### Computed gap between filled and empty levels and maximum atomic spin moment for a set of point defects in crystals that contain silicon

Using VASP with mBJ, I calculated the gap between filled and empty levels and maximum atomic spin moment of 9 point defects in crystals that contain silicon, and these are the values. Before these calculations, the structures were relaxed with PBE.

| crystal | crystal structure | defect | gap between filled and empty levels (eV) | max. spin moment of an atom (μB) |
|---|---|---|---|---|
| Si3Ge3N8 | Cc | In-doped, cell of 28 atoms | 0.00 | 0.3 |
| Si3N4 | P31c | O-doped, cell of 28 atoms | 0.00 | 0.1 |
| Si2PbN4 | I-42d | Al-doped, cell of 28 atoms | 0.00 | 0.1 |
| NaGaSi2O6 | C2/c | 25% Sb | 1.44 | 0.3 |
| Si2GeN4 | Cc | V-doped, cell of 28 atoms | 1.44 | 0.9 |
| Mg2SiSnN4 | I-4 | Mg vacancy (site 1 of 2), cell of 31 atoms | 1.53 | 0.4 |
| Ge2SiN4 | Cc | N interstitial, cell of 29 atoms | 1.75 | 0.4 |
| HfTiSi2O8 | I-4m2 | P-doped, cell of 36 atoms | 1.80 | 0.5 |
| SiO2 | rutile | 25% N | 3.24 | 0.6 |

The mean gap between filled and empty levels is 2.16 eV for the 3 crystals that contain oxygen and 0.79 eV for the remaining ones. Crystals with a larger gap between filled and empty levels mostly have a larger maximum atomic spin moment as well. Compared with V-doped Si2GeN4, the N interstitial in Ge2SiN4 has a larger gap between filled and empty levels (1.75 eV against 1.44 eV) and still a maximum atomic spin moment that is smaller (0.4 μB against 0.9 μB).